## Minimum optical phonon frequency, mean nearest-neighbour distance and maximum zone-centre phonon frequency without LO shift for a set of crystals of space group P-4m2

The table below lists the minimum optical phonon frequency, mean nearest-neighbour distance and maximum zone-centre phonon frequency without LO shift of 11 crystals of space group P-4m2, calculated with PET-OMAD-S in UPET.

```
crystal,min. optical phonon at Γ (cm⁻¹),mean nearest-neighbour distance (Å),"max. phonon at Γ, no LO shift (cm⁻¹)"
Sb2AsP,-53.8,2.681,201.98
K2Ge2Br3Cl3,-118.2,2.839,205.53
GeSn3,39.4,2.710,209.62
Cs2Pb2Br3Cl3,-34.0,3.086,214.40
TaSiGe2,42.9,2.428,343.10
Ga2SbN,93.8,2.190,438.92
InAsN2,133.7,2.098,474.38
Al3BAs4,71.8,2.342,570.48
ScInN2,154.8,2.109,585.34
AlBP2,168.3,2.108,654.25
KLiH2S2,-244.8,1.887,2536.17
```

As a rule, a higher maximum zone-centre phonon frequency without LO shift goes with a smaller mean nearest-neighbour distance in this table, with some exceptions. Compare Cs2Pb2Br3Cl3 and Sb2AsP: the maximum zone-centre phonon frequency without LO shift is higher for Cs2Pb2Br3Cl3 (214.40 cm⁻¹, against 201.98 cm⁻¹), but the mean nearest-neighbour distance is larger (3.086 Å, against 2.681 Å).

Where a phonon frequency in the table is negative, read it as imaginary. The structure is then not stable in this form.